The table lists refractive index, formation energy and volume per atom for 9 crystals that contain strontium, calculated with PBE in VASP 6.6.1.

| crystal | structure | long-wavelength refractive index | formation energy (eV/atom) | volume per atom (Å³) |
|---|---|---|---|---|
| Sr3CdF8 | Pm-3m | 1.53 | -3.48 | 16.023 |
| SrZr2PbO6 | P4mm | 2.30 | -2.89 | 14.819 |
| SrSn2PbO6 | P4mm | 2.28 | -1.77 | 14.082 |
| SrSnO3 | Imma | 2.13 | -2.22 | 13.794 |
| BaSrTi2O6 | I4mm | 2.43 | -3.12 | 12.909 |
| Sr3HfTi2O9 | P-3m1 | 2.35 | -3.23 | 12.864 |
| BaSr2Ti3O9 | P-3m1 | 2.54 | -3.13 | 12.542 |
| SrTiO3 | R3m | 2.43 | -3.16 | 12.337 |
| SrCaTi2O6 | I4mm | 2.36 | -3.14 | 12.276 |

In most cases a larger volume per atom comes with a lower refractive index. SrZr2PbO6 and SrSnO3 run against this: SrZr2PbO6 has the larger volume per atom (14.819 Å³ against 13.794 Å³), yet its refractive index is higher, 2.30 against 2.13.